The table below lists the mean nearest-neighbour distance, density and Fermi velocity of 9 crystals of space group I-4m2, all of which were calculated with PBEsol in VASP.

| crystal | mean nearest-neighbour distance (Å) | density (g/cm³) | mean Fermi velocity (×10⁵ m/s) |
|---|---|---|---|
| PtSi | 2.47 | 12.1 | 7.5 |
| GaSi | 2.58 | 4.9 | 11.7 |
| MgGaAu | 2.62 | 7.7 | 12.2 |
| GaGe | 2.64 | 6.5 | 11.3 |
| TaAl2Ni | 2.67 | 8.5 | 3.3 |
| TaAl2Ir | 2.73 | 11.7 | 3.5 |
| AlSb | 2.82 | 5.4 | 11.7 |
| TlAuTe2 | 2.86 | 9.5 | 6.5 |
| SnSb | 3.08 | 7.2 | 10.3 |

The Fermi velocity and the density appear to be inversely linked, since a higher Fermi velocity generally comes with a lower density in this set. PtSi does not follow this trend, however: its Fermi velocity is higher than that of TaAl2Ni (7.5 ×10⁵ m/s against 3.3 ×10⁵ m/s), yet its density, 12.1 g/cm³, is higher than the 8.5 g/cm³ of TaAl2Ni. The mean density of the other crystals is 9.1 g/cm³, while the 3 that contain gallium reach a mean of 6.4 g/cm³. The two ends of the range of density are PtSi, with the highest density of 12.1 g/cm³, and GaSi, with the lowest density of 4.9 g/cm³.